Calculated maximum atomic spin moment and mean nearest-neighbour distance of crystals of space group P4/mmm

Listed are 11 crystals of space group P4/mmm with their maximum atomic spin moment and mean nearest-neighbour distance, as calculated with LDA in the unnamed plane-wave code. Unlike the other quantities, the mean atomic mass is taken from the formula rather than calculated.

```json
[
  {"crystal": "TiAl2BiO6", "mean atomic mass (u)": 40.68, "max. spin moment of an atom (μB)": 0.893, "mean nearest-neighbour distance (Å)": 1.95},
  {"crystal": "CoIr3C", "mean atomic mass (u)": 129.52, "max. spin moment of an atom (μB)": 1.182, "mean nearest-neighbour distance (Å)": 2.11},
  {"crystal": "CoCuAg2", "mean atomic mass (u)": 84.55, "max. spin moment of an atom (μB)": 1.631, "mean nearest-neighbour distance (Å)": 2.66},
  {"crystal": "CoNiPt4", "mean atomic mass (u)": 149.66, "max. spin moment of an atom (μB)": 1.878, "mean nearest-neighbour distance (Å)": 2.57},
  {"crystal": "Sr3Fe2CoO6", "mean atomic mass (u)": 44.12, "max. spin moment of an atom (μB)": 2.051, "mean nearest-neighbour distance (Å)": 2.04},
  {"crystal": "Sr3Fe2CuO6", "mean atomic mass (u)": 44.51, "max. spin moment of an atom (μB)": 2.141, "mean nearest-neighbour distance (Å)": 2.05},
  {"crystal": "Sr3MgFe2O6", "mean atomic mass (u)": 41.24, "max. spin moment of an atom (μB)": 2.246, "mean nearest-neighbour distance (Å)": 2.07},
  {"crystal": "Fe5Co4Ni", "mean atomic mass (u)": 57.36, "max. spin moment of an atom (μB)": 2.585, "mean nearest-neighbour distance (Å)": 2.39},
  {"crystal": "Fe5Co4Pt", "mean atomic mass (u)": 71.00, "max. spin moment of an atom (μB)": 2.631, "mean nearest-neighbour distance (Å)": 2.41},
  {"crystal": "Fe5Co4Pd", "mean atomic mass (u)": 62.14, "max. spin moment of an atom (μB)": 2.693, "mean nearest-neighbour distance (Å)": 2.41},
  {"crystal": "MnNiS2", "mean atomic mass (u)": 44.44, "max. spin moment of an atom (μB)": 3.131, "mean nearest-neighbour distance (Å)": 2.35}
]
```

Mean nearest-neighbour distance and mean atomic mass tend to rise together, a larger mean nearest-neighbour distance mostly going with a higher mean atomic mass. Although the mean nearest-neighbour distance of Fe5Co4Pd is larger than that of CoIr3C (2.41 Å against 2.11 Å), its mean atomic mass is lower (62.14 u against 129.52 u). Among these crystals the mean nearest-neighbour distance is largest for CoCuAg2 (2.66 Å) and smallest for TiAl2BiO6 (1.95 Å).